### On the density of states near the Fermi level, distance to the site's neighbours, maximum atomic spin moment and change in volume per atom of point defects in crystals that contain iron

The table below lists the density of states near the Fermi level, distance to the site's neighbours, maximum atomic spin moment and change in volume per atom of 17 point defects in crystals that contain iron, which I calculated with r2SCAN in the unnamed plane-wave code.

| crystal | crystal structure | defect | DOS within 0.4 eV of the Fermi level (states/eV per atom) | mean distance to neighbours (Å) | max. spin moment of an atom (μB) | change in volume (%) |
|---|---|---|---|---|---|---|
| Fe | bcc | 12.5% Pd | 0.6 | 2.5173 | 2.959 | 4.17 |
| FeCo | CsCl type | 12.5% Sc | 0.4 | 2.5634 | 2.963 | 3.97 |
| FeGe2 | I4/mcm | Sn-doped, cell of 24 atoms | 0.4 | 2.9704 | 2.161 | 2.76 |
| AlFe3 | Fm-3m | 12.5% Pb | 0.7 | 2.6171 | 2.697 | 2.32 |
| FeNi | P4/mmm | Au-doped, cell of 32 atoms | 0.6 | 2.5962 | 2.994 | 2.15 |
| FeCo4Ni4 | I4/mmm | Pt-doped, cell of 27 atoms | 0.9 | 2.5348 | 3.033 | 2.11 |
| FeNiPt2 | P4/mmm | Au-doped, cell of 32 atoms | 0.7 | 2.7539 | 3.518 | 1.71 |
| FeNi3 | Cu3Au type | Mo-doped, cell of 32 atoms | 0.7 | 2.5120 | 3.281 | 0.95 |
| MnFeNi5Pt | Pmm2 | Au-doped, cell of 32 atoms | 0.5 | 2.6547 | 3.689 | 0.54 |
| FePt3 | P4/mmm | Ag-doped, cell of 32 atoms | 0.7 | 2.7685 | 3.625 | 0.39 |
| FeGe | P2_13 | Ga-doped, cell of 32 atoms | 0.6 | 2.7153 | 2.333 | 0.29 |
| FeCo3 | P4/mmm | Ni-doped, cell of 32 atoms | 0.7 | 2.4573 | 2.899 | −0.03 |
| MnFeNi3Pd3 | Pmmm | 8.33% Li | 0.5 | 2.6794 | 3.980 | −0.53 |
| Sr2TiFeO6 | Fm-3m | Ca-doped, cell of 40 atoms | 0.2 | 2.7089 | 3.248 | −0.59 |
| GaFeCo2 | Heusler | Si-doped, cell of 32 atoms | 0.4 | 2.4007 | 2.986 | −0.65 |
| Fe3Ge | P6_3/mmc | 16.7% Ni | 0.5 | 2.5770 | 2.739 | −1.41 |
| ThFe3 | R-3m | 16.7% Hf | 0.8 | 3.0711 | 2.753 | −2.43 |

A plot of change in volume per atom against distance to the site's neighbours for these crystals would show no clear trend. If we sort the table by change in volume per atom, ThFe3 with 16.7% Hf comes at one end with −2.43 % and Fe with 12.5% Pd at the other with 4.17 %.